## Maximum atomic spin moment and band gap on the k-point mesh of crystals that contain oxygen

We take 11 crystals that contain oxygen and compare their maximum atomic spin moment and band gap on the k-point mesh, calculated with r2SCAN using VASP. We used structures already relaxed with PBE+U and did not relax them again. A gap below 0.1 eV counts as zero. The mean atomic mass is not a calculated result. It follows directly from the formula.

\begin{tabular}{lrrrr}
\hline
crystal & structure & max. spin moment of an atom (μB) & gap on the k-point mesh (eV) & mean atomic mass (u) \\
\hline
Cr3BTeO9 & P6\_3 & 2.9 & 1.78 & 31 \\
Sr3Cr2O6 & R-3c & 2.8 & 1.93 & 42 \\
Nb6MnTl2O18 & P-3m1 & 2.8 & 2.60 & 48 \\
LiMn11O17 & R3m & 4.4 & 0.00 & 30 \\
LiNi5O5F & P4/mmm & 1.6 & 2.22 & 33 \\
Mn5Cu2Si4O14 & P-1 & 4.5 & 1.70 & 30 \\
Cr3PO7 & R3m & 2.9 & 0.17 & 27 \\
MnRe2O6 & P4\_2/mnm & 4.4 & 0.00 & 58 \\
CsVZnO4 & Pna2\_1 & 0.0 & 3.74 & 45 \\
Ti2Mn2FeO8 & Cmce & 4.1 & 0.00 & 30 \\
RbVReO6 & Ima2 & 1.0 & 0.39 & 47 \\
\hline
\end{tabular}

On the whole, the crystals with a larger band gap on the k-point mesh are the ones with a smaller maximum atomic spin moment. Mn5Cu2Si4O14 breaks this: its band gap on the k-point mesh is larger than that of Ti2Mn2FeO8, 1.70 eV against 0.00 eV, yet its maximum atomic spin moment is larger, 4.5 μB against 4.1 μB. Sr3Cr2O6 and RbVReO6 likewise go against the tendency. Although Sr3Cr2O6 has a larger band gap on the k-point mesh than RbVReO6 (1.93 eV and 0.39 eV), the maximum atomic spin moment of Sr3Cr2O6 is larger (2.8 μB and 1.0 μB).